## Surface energy, density of states near the Fermi level and band gap of films that contain barium: calculated values

The table below lists the surface energy, density of states near the Fermi level and band gap of 7 films that contain barium. All values were calculated with r2SCAN in the unnamed plane-wave code.

```json
[
  {"crystal": "Ba6NO3F2(010)", "crystal structure": "C2/m", "film": "11.7 Å", "surface energy (J/m²)": 0.412, "DOS within 0.2 eV of the Fermi level (states/eV per atom)": 0.3, "band gap (eV)": 0.0},
  {"crystal": "BaAl4(100)", "crystal structure": "I4/mmm", "film": "6.8 Å", "surface energy (J/m²)": 0.886, "DOS within 0.2 eV of the Fermi level (states/eV per atom)": 0.6, "band gap (eV)": 0.0},
  {"crystal": "BaMo3Te3(0001)", "crystal structure": "P6_3/m", "film": "6.8 Å", "surface energy (J/m²)": 0.796, "DOS within 0.2 eV of the Fermi level (states/eV per atom)": 1.0, "band gap (eV)": 0.0},
  {"crystal": "BaCu4As2(10-10)", "crystal structure": "R-3m", "film": "4.8 Å", "surface energy (J/m²)": 0.958, "DOS within 0.2 eV of the Fermi level (states/eV per atom)": 0.6, "band gap (eV)": 0.0},
  {"crystal": "Ba2MoO4(001)", "crystal structure": "I4/mmm", "film": "13.5 Å", "surface energy (J/m²)": 0.503, "DOS within 0.2 eV of the Fermi level (states/eV per atom)": 0.5, "band gap (eV)": 0.0},
  {"crystal": "BaCu(10-10)", "crystal structure": "P6_3/mmc", "film": "7.7 Å", "surface energy (J/m²)": 0.620, "DOS within 0.2 eV of the Fermi level (states/eV per atom)": 0.7, "band gap (eV)": 0.0},
  {"crystal": "Ba2CuO3(100)", "crystal structure": "Immm", "film": "9.4 Å", "surface energy (J/m²)": 1.318, "DOS within 0.2 eV of the Fermi level (states/eV per atom)": 0.2, "band gap (eV)": 0.0}
]
```

In the present set, the density of states near the Fermi level offers no clear indication of the surface energy. Of all the entries, Ba2CuO3(100) shows the highest surface energy (1.318 J/m²), while Ba6NO3F2(010) shows the lowest surface energy (0.412 J/m²). A comparison of averages gives a mean surface energy of 0.965 J/m² for the 3 crystals that contain copper, against 0.649 J/m² for all other entries.